The table lists the electron affinity, ionisation energy and band gap of 9 films with (110) faces, calculated with revPBE in Quantum ESPRESSO 7.5. Structural relaxation had been performed beforehand with PBEsol.

| crystal | crystal structure | film | electron affinity (eV) | ionisation energy (eV) | band gap (eV) |
|---|---|---|---|---|---|
| LaTaO4(110) | C2/m | 7.7 Å | 1.70 | 6.0 | 4.325 |
| AlN(110) | – | 11 Å, Al at the surface | 2.79 | 5.4 | 2.657 |
| SiGe(110) | zinc blende | 7.9 Å, H-capped | 3.23 | 4.5 | 1.305 |
| ZnCdTe2(110) | – | 9 Å, Te at the surface | 3.41 | 5.1 | 1.735 |
| CdTe(110) | zinc blende | 7.0 Å | 3.48 | 5.1 | 1.622 |
| Al5In2N7(110) | – | 11 Å, In at the surface | 3.89 | 4.4 | 0.476 |
| ZnCdTeSe(110) | – | 9 Å, Se at the surface | 3.97 | 5.4 | 1.380 |
| YVO4(110) | I4_1/amd | 10.1 Å | 4.59 | 7.4 | 2.828 |
| BP(110) | zinc blende | 8.0 Å | 5.03 | 5.6 | 0.578 |

A higher ionisation energy was, as a rule, accompanied by a larger band gap. One deviation concerned BP(110) and ZnCdTe2(110). Although BP(110) had the higher ionisation energy, with 5.6 eV against 5.1 eV, its band gap (0.578 eV) was smaller than that of ZnCdTe2(110) (1.735 eV). The calculations placed YVO4(110) at the top of the range in ionisation energy, with 7.4 eV, and Al5In2N7(110) at the bottom, with 4.4 eV.